The table lists the maximum atomic spin moment and density of states near the Fermi level of 15 films that contain iron, calculated with PBEsol in VASP.

```
crystal	crystal structure	film	max. spin moment of an atom (μB)	DOS within 0.2 eV of the Fermi level (states/eV per atom)
FeCoSnO3(001)	–	13 Å, Sn at the surface	3.639	0.464
KMnFeAs2(110)	Cmme	4.9 Å	2.573	0.663
Fe3Ni2Pt(100)	C2/m	15.3 Å	2.979	0.749
FeCo2Si(110)	Heusler	5.9 Å	2.880	0.779
FeCoCu(010)	–	8 Å, Cu at the surface	2.449	0.828
HfFeCo2(110)	–	9 Å, Fe at the surface	2.910	0.906
Fe3Co2Ni(100)	Cmmm	3.8 Å	2.901	0.921
Fe2Co5(100)	C2/m	8.1 Å	2.826	0.923
MnFeNi3(100)	–	7 Å, Mn at the surface	3.574	0.930
GdFe2Ge2(100)	I4/mmm	6.0 Å	6.722	0.933
Mn2Fe5Co3(110)	–	10 Å, Mn at the surface	2.903	0.934
Fe3Co4Ni6Cu2(100)	–	11 Å, Cu at the surface	2.663	1.001
MnFeTe2(10-10)	P-3m1	3.5 Å	3.700	1.054
FeCoNi2(110)	P4mm	5.2 Å	2.904	1.313
FeNi2Pt2(10-11)	R-3m	6.9 Å	2.797	1.458
```

Of the crystals listed, GdFe2Ge2(100) has the largest maximum atomic spin moment (6.722 μB) and FeCoCu(010) the smallest (2.449 μB). In this table there is no clear relation between the maximum atomic spin moment and the density of states near the Fermi level. HfFeCo2(110) and FeCoNi2(110) have almost the same maximum atomic spin moment (2.910 μB and 2.904 μB) but clearly different values of density of states near the Fermi level (0.906 states/eV per atom and 1.313 states/eV per atom).